Calculated lattice parameter b and lattice parameter c of crystals of space group Imma that contain silver

For 8 crystals of space group Imma that contain silver, the table gives the lattice parameter b and lattice parameter c as calculated with PBEsol in VASP 6.6.1.

```
crystal   b (Å)    c (Å)
CuAgHg    5.594   7.1019
CdCuAg    5.527   7.1687
MgCuAg    5.455   7.2094
ZrAlAg    5.371   7.4504
LaAg2     7.156   8.1374
CuAgO4    6.066   9.1921
TiCrAgS4  7.256  10.0360
ZrCrAgS4  7.411  10.1652
```

In the table, ZrCrAgS4 has the largest lattice parameter c, at 10.1652 Å, and CuAgHg has the smallest lattice parameter c, at 7.1019 Å. In most cases, a crystal whose lattice parameter c is larger also has a larger lattice parameter b.

Compare ZrAlAg with CuAgHg: the lattice parameter c is 7.4504 Å and 7.1019 Å, so ZrAlAg has the larger lattice parameter c. The lattice parameter b of ZrAlAg (5.371 Å) is nevertheless smaller than that of CuAgHg (5.594 Å). For the 4 crystals that contain copper, the lattice parameter c averages 7.6680 Å, compared with 8.9473 Å for all others.